**Elemental crystals: volume per atom and density**

The volume per atom and density given here for 8 elemental crystals are computed values. They come from PBE+D3(BJ) calculations carried out with the unnamed code.

```
crystal  structure  volume per atom (Å³)  density (g/cm³)
K         P6_3/mmc                  69.2             0.94
K              hcp                  69.2             0.94
S              P-1                  22.2             2.40
Al            I4mm                  15.8             2.84
V              fcc                  13.3             6.37
Re        P6_3/mmc                  14.7            21.11
Ir             hcp                  14.2            22.47
Os             hcp                  14.0            22.53
```

There is an inverse tendency between density and volume per atom. Crystals with a higher density mostly show a smaller volume per atom. An example against the trend is Ir. Its density of 22.47 g/cm³ exceeds the 6.37 g/cm³ of V. Its volume per atom of 14.2 Å³ is nonetheless larger than that of V, which is 13.3 Å³. The larger volume per atom of Ir does not make it the less dense crystal. Its atoms are heavier on average, with 192 u against 51 u for V. This difference in mass fully accounts for the higher density of Ir.